Calculated effective electron masses for crystals of three elements

Using PBE+rVV10L in VASP, we calculated the effective electron masses of 10 crystals of three elements, which the table below summarizes. The calculations start from structures previously relaxed with PBE. The column of mean atomic mass is determined by the formula, not by the calculations.

| crystal | structure | electron mass (mₑ) | mean atomic mass (u) |
|---|---|---|---|
| ZnSiO3 | C2/m | 0.4 | 28 |
| Si3SnC4 | P-43m | 0.6 | 31 |
| YAlO3 | cubic perovskite | 0.5 | 33 |
| ScNbO4 | Cmmm | 0.8 | 34 |
| Ge2SnN4 | P2_1/m | 0.2 | 46 |
| Zn6SeS5 | P3m1 | 0.2 | 53 |
| Mn2AsCl | P-6m2 | 1.7 | 55 |
| Na2PbO2 | C2/c | 0.8 | 57 |
| Cu2PbO2 | C2/c | 0.4 | 73 |
| Cd6SeS5 | P3m1 | 0.1 | 76 |

The effective electron mass is largest for Mn2AsCl (1.7 mₑ) and smallest for Cd6SeS5 (0.1 mₑ). No systematic trend connects the mean atomic mass with the effective electron mass in the table.